Table of minimum optical phonon frequency, volume per atom and maximum zone-centre phonon frequency without LO shift for crystals of space group Cm

I used VASP 6.6.1 with PBEsol to calculate the minimum optical phonon frequency, volume per atom and maximum zone-centre phonon frequency without LO shift of 8 crystals of space group Cm. The table collects the results.

| crystal | min. optical phonon at Γ (cm⁻¹) | volume per atom (Å³) | max. phonon at Γ, no LO shift (cm⁻¹) |
|---|---|---|---|
| MgZn3Se4 | 48 | 23.355 | 310.2 |
| MgZn2CdS4 | 50 | 21.399 | 361.3 |
| Al2GaSbP2 | 72 | 22.920 | 433.7 |
| Al3GaP4 | 89 | 20.383 | 434.1 |
| ZnCu2SiSeS3 | 75 | 18.323 | 484.3 |
| Al2GaP2N | 117 | 16.494 | 629.8 |
| In4N3Cl3 | 40 | 20.590 | 734.2 |
| Si2GeSn3N8 | 99 | 11.011 | 860.5 |

No crystal here has a volume per atom above that of MgZn3Se4 (23.355 Å³) or below that of Si2GeSn3N8 (11.011 Å³). The maximum zone-centre phonon frequency without LO shift and the volume per atom tend to move in opposite directions, with some exceptions. The tendency does not hold for In4N3Cl3 and ZnCu2SiSeS3. The maximum zone-centre phonon frequency without LO shift of In4N3Cl3 is higher (734.2 cm⁻¹ against 484.3 cm⁻¹), but its volume per atom (20.590 Å³) is larger than that of ZnCu2SiSeS3 (18.323 Å³).